# Crystals that contain lead: minimum optical phonon frequency, maximum zone-centre phonon frequency without LO shift, formation energy and mean nearest-neighbour distance

For 6 crystals that contain lead, minimum optical phonon frequency, maximum zone-centre phonon frequency without LO shift, formation energy and mean nearest-neighbour distance were computed at the MACE-MPA-0 level using MACE 0.3.16 and are summarized in the table.

| crystal | min. optical phonon at Γ (cm⁻¹) | max. phonon at Γ, no LO shift (cm⁻¹) | formation energy (eV/atom) | mean nearest-neighbour distance (Å) |
|---|---|---|---|---|
| MgPb6Se7 (R-3m) | 22.6 | 228.63 | -0.65 | 3.040 |
| Si3Ge2PbC2 (Cm) | 41.0 | 661.92 | 0.29 | 2.134 |
| Sn3PbO8 (Cmmm) | 84.8 | 671.34 | -1.60 | 2.099 |
| ZrHf2Pb3O9 (P4/mmm) | -114.8 | 751.31 | -2.65 | 2.252 |
| Li2Ta2PbO7 (I4/mmm) | -66.4 | 757.52 | -2.59 | 2.063 |
| Ta2PbO6 (R3) | -32.7 | 879.34 | -2.72 | 2.044 |

In most cases the formation energy is lower where the maximum zone-centre phonon frequency without LO shift is higher. Compared with MgPb6Se7, Si3Ge2PbC2 has a higher maximum zone-centre phonon frequency without LO shift (661.92 cm⁻¹ against 228.63 cm⁻¹), while its formation energy is higher (0.29 eV/atom against -0.65 eV/atom). Among the listed crystals, formation energy is highest for Si3Ge2PbC2 (0.29 eV/atom) and lowest for Ta2PbO6 (-2.72 eV/atom).

The phonon frequencies are tabulated with imaginary values shown as negative. A negative frequency therefore indicates that the structure is unstable in this form.